**Calculated bulk modulus and minimum optical phonon frequency for crystals that contain antimony**

Listed are 11 crystals that contain antimony with their bulk modulus and minimum optical phonon frequency, as calculated with LDA in SIESTA.

| crystal | bulk modulus (GPa) | min. optical phonon at Γ (cm⁻¹) |
|---|---|---|
| BiSbTe3 (P2/m) | 43.96 | 41 |
| BiSbSe3 (C2/m) | 44.17 | -50 |
| AlTlSb2 (P-4m2) | 46.82 | 36 |
| GaInSb2 (R3m) | 49.73 | 36 |
| BiSbSe3 (R3m) | 51.18 | 53 |
| AlGa2InSb4 (Cm) | 52.35 | 37 |
| GaIn2Sb2As (Imm2) | 52.82 | 37 |
| In3SbP2 (I-4m2) | 59.11 | 43 |
| PtSb2 (P-3m1) | 87.59 | 116 |
| Hf4CoIr3Sb4 (P-43m) | 184.68 | 94 |
| NbFeSb (half-Heusler) | 200.13 | 216 |

Crystals with a higher minimum optical phonon frequency mostly have a higher bulk modulus. One exception is BiSbTe3 compared with GaInSb2: its minimum optical phonon frequency is higher (41 cm⁻¹ against 36 cm⁻¹), but its bulk modulus is lower (43.96 GPa against 49.73 GPa). The bulk modulus is highest for NbFeSb, at 200.13 GPa, and lowest for BiSbTe3, at 43.96 GPa. The phonon frequencies below include negative values for imaginary modes. These indicate that the structure is not stable in this form. Calculations of this kind do not show whether all of these crystals can be made, and some exist only on paper.